For 11 point defects in crystals that contain hafnium, the maximum gap near the Fermi level and distance to the site's neighbours were calculated with PBEsol, using VASP 6.6.1. The results are collected in the following table.

\begin{tabular}{lrrrr}
\hline
crystal & crystal structure & defect & max. gap near the Fermi level (eV) & mean distance to neighbours (Å) \\
\hline
ZrHf2S6 & – & P-doped, sheet, cell of 27 atoms & 0.782 & 2.5447 \\
Hf2N2O & C2/m & 8.33\% C & 0.835 & 2.1860 \\
HfZn2SnO6 & R3 & Al-doped, cell of 40 atoms & 2.412 & 1.8872 \\
Zr3HfO8 & Pmm2 & Y-doped, cell of 24 atoms & 4.045 & 2.2483 \\
HfSnO4 & Pmn2\_1 & Ta-doped, cell of 24 atoms & 2.045 & 2.0143 \\
HfO2 & P2\_12\_12 & 12.5\% N & 2.024 & 2.1661 \\
HfSi2SnO8 & I-4m2 & Bi-doped, cell of 36 atoms & 0.915 & 2.0488 \\
Hf2NiPtGe2 & R3m & Al-doped, cell of 24 atoms & 0.690 & 2.5709 \\
HfZnCu2Se4 & I-4 & Ga-doped, cell of 32 atoms & 0.736 & 2.5207 \\
MgHfTiO5 & C2/m & La-doped, cell of 48 atoms & 2.209 & 2.3460 \\
SrHfO3 & I4/mcm & La-doped, cell of 30 atoms & 4.141 & 2.6817 \\
\hline
\end{tabular}

- The values of the maximum gap near the Fermi level spanned the range between Al-doped Hf2NiPtGe2, with 0.690 eV, and La-doped SrHfO3, with 4.141 eV.
- Across these crystals, the maximum gap near the Fermi level did not follow the distance to the site's neighbours in any recognisable way.
- The mean maximum gap near the Fermi level was 2.328 eV for the 8 crystals that contain oxygen and 0.736 eV for the others.